For this sheet I ran PBE+D3(BJ) calculations in GPAW on 12 crystals of space group P-3m1. The table gives the resulting volume per atom, density of states near the Fermi level and formation energy. I obtained the mean atomic mass from the formula of each crystal, not from the calculations.

| crystal | mean atomic mass (u) | volume per atom (Å³) | DOS within 0.2 eV of the Fermi level (states/eV per atom) | formation energy (eV/atom) |
|---|---|---|---|---|
| LiTi3S6 | 34 | 16.8 | 0.36 | -1.51 |
| TiTeSe | 85 | 23.5 | 0.47 | -0.80 |
| TaSn2S6 | 68 | 21.1 | 0.23 | -0.72 |
| LiTa2S4 | 71 | 16.5 | 0.38 | -1.36 |
| V2Se2S | 58 | 22.7 | 0.66 | -0.40 |
| V3Se2S4 | 49 | 17.0 | 0.63 | -0.89 |
| TaSn2Se6 | 99 | 24.0 | 0.27 | -0.47 |
| TaPtSe2S2 | 100 | 19.6 | 0.34 | -0.62 |
| Nb2CS2 | 52 | 15.3 | 0.27 | -1.03 |
| VSnTe4 | 113 | 27.4 | 0.70 | -0.15 |
| TiPt2Se6 | 101 | 20.5 | 0.28 | -0.60 |
| Pt2SnTe6 | 142 | 25.8 | 0.45 | -0.32 |

The volume per atom ranges from 15.3 Å³ for Nb2CS2 up to 27.4 Å³ for VSnTe4. In most cases, the crystal with the higher formation energy also has the larger volume per atom.

The tendency does not hold for TiPt2Se6 and TiTeSe: although the formation energy of TiPt2Se6 (-0.60 eV/atom) is higher than that of TiTeSe (-0.80 eV/atom), the volume per atom of TiPt2Se6 (20.5 Å³) is smaller than that of TiTeSe (23.5 Å³). Averaged over the 3 crystals that contain tellurium, the volume per atom is 25.6 Å³. The remaining crystals average 19.3 Å³.